## Table of surface energy and mean nearest-neighbour distance: films with (11-20) faces

For 18 films with (11-20) faces, UPET 0.3.1 calculations at the PET-OMAD-S level give the surface energy and mean nearest-neighbour distance shown below.

| crystal | crystal structure | film | surface energy (J/m²) | mean nearest-neighbour distance (Å) |
|---|---|---|---|---|
| Cd2Hg2Te3Se(11-20) | R3m | 9.3 Å | 0.2 | 2.704 |
| InCuSeS(11-20) | P3m1 | 8.0 Å | 0.3 | 2.356 |
| BiSb3(11-20) | R3m | 8.7 Å | 0.4 | 2.917 |
| YTeF(11-20) | R-3m | 8.2 Å | 0.4 | 2.555 |
| Si2GeC(11-20) | R3m | 5.2 Å | 0.9 | 1.997 |
| GaP(11-20) | R-3m | 5.8 Å | 0.9 | 2.261 |
| LiO(11-20) | P6_3/mmc | 7.9 Å | 1.0 | 1.730 |
| CdSnO3(11-20) | R-3 | 8.2 Å | 1.1 | 2.067 |
| Ag(11-20) | R-3m | 4.3 Å | 1.2 | 2.752 |
| MgZnO2(11-20) | R3m | 4.9 Å | 1.3 | 1.888 |
| MgO(11-20) | P6_3/mmc | 5.3 Å | 1.3 | 1.991 |
| Cu2Ag(11-20) | P-3m1 | 5.4 Å | 1.5 | 2.462 |
| ScGaN2(11-20) | P3m1 | 5.0 Å | 1.5 | 1.928 |
| WN(11-20) | WC type | 7.1 Å | 1.9 | 2.115 |
| Ti(11-20) | hcp | 7.3 Å | 2.0 | 2.747 |
| TaNbC2(11-20) | P-6m2 | 3.7 Å | 2.2 | 2.066 |
| Nb2CN(11-20) | R-3m | 9.5 Å | 2.8 | 2.123 |
| IrMo(11-20) | WC type | 6.8 Å | 3.1 | 2.591 |

Mean nearest-neighbour distance and surface energy are not clearly related in these data.